### Arsenic vacancies in crystals that contain arsenic: maximum gap near the Fermi level, maximum shift of a host atom and maximum atomic spin moment

This file covers 7 arsenic vacancies in crystals that contain arsenic. Their maximum gap near the Fermi level, maximum shift of a host atom and maximum atomic spin moment are results of calculations with r2SCAN in VASP 6.6.1, not measured values.

```
crystal    crystal structure                                      defect  max. gap near the Fermi level (eV)  max. shift of a host atom (Å)  max. spin moment of an atom (μB)
Al4SbAs2P                I-4  As vacancy (site 2 of 2), cell of 31 atoms                                0.43                           0.25                              0.04
MgSiAs2                I-42d                As vacancy, cell of 31 atoms                                0.40                           0.29                              0.12
AlAs                wurtzite                As vacancy, cell of 47 atoms                                1.07                           0.30                              0.15
Al2GaBAs4                 Pm  As vacancy (site 2 of 4), cell of 31 atoms                                0.38                           0.41                              0.28
Al5Ga3As8                 Cm  As vacancy (site 6 of 6), cell of 31 atoms                                0.44                           0.52                              0.08
AlBAs2            I2_12_12_1  As vacancy (site 3 of 3), cell of 31 atoms                                0.51                           0.55                              0.19
MgSiAs2O8               Amm2  As vacancy (site 1 of 2), cell of 23 atoms                                1.33                           0.70                              0.81
```

- Within the table, the maximum shift of a host atom is largest for the As vacancy in MgSiAs2O8, at 0.70 Å, and smallest for the As vacancy in Al4SbAs2P, at 0.25 Å.
- Crystals with a larger maximum atomic spin moment tend to have a larger maximum shift of a host atom as well, although the relation is not strict.
- The tendency does not hold for the As vacancy in AlAs and the As vacancy in Al5Ga3As8. Although the maximum atomic spin moment of the As vacancy in AlAs is larger (0.15 μB compared with 0.08 μB), its maximum shift of a host atom, 0.30 Å, is smaller than that of the As vacancy in Al5Ga3As8, 0.52 Å.